### Crystals that contain barium and their calculated volume per atom and minimum direct gap

This table holds calculated values of the volume per atom and minimum direct gap for 12 crystals that contain barium, obtained with WC in GPAW 26.7.0. Unlike the other values, the mean atomic mass follows from the formula and requires no calculation.

```
crystal           structure  mean atomic mass (u)  volume per atom (Å³)  minimum direct gap (eV)
BaSe              rock salt                   108                35.409                    1.996
Ba3SeS2               P-3m1                    93                33.088                    2.022
BaSe              CsCl type                   108                30.360                    1.231
BaMg2P2               P-3m1                    50                24.640                    1.675
BaO               rock salt                    77                20.990                    1.855
Ba3PbO4                Amm2                    85                20.290                    2.336
BaO               NiAs type                    77                20.237                    2.389
BaO2                 I4/mmm                    56                16.285                    2.040
BaZrO3     cubic perovskite                    55                14.596                    3.352
BaTiF6                 R-3m                    37                14.071                    4.636
BaSiF6                 R-3m                    35                12.955                    7.663
BaZrGa2O6            P4/mmm                    46                11.529                    2.140
```

The volume per atom ranges from 11.529 Å³ for BaZrGa2O6 to 35.409 Å³ for BaSe (rock salt). Crystals with a higher mean atomic mass tend to have a larger volume per atom as well, though the relation is not strict.

BaO (NiAs type) and BaMg2P2 go against this tendency: BaO (NiAs type) has the higher mean atomic mass (77 u against 50 u), yet its volume per atom is smaller (20.237 Å³ against 24.640 Å³). The mean volume per atom is 32.952 Å³ among the 3 crystals that contain selenium and 17.288 Å³ among the others.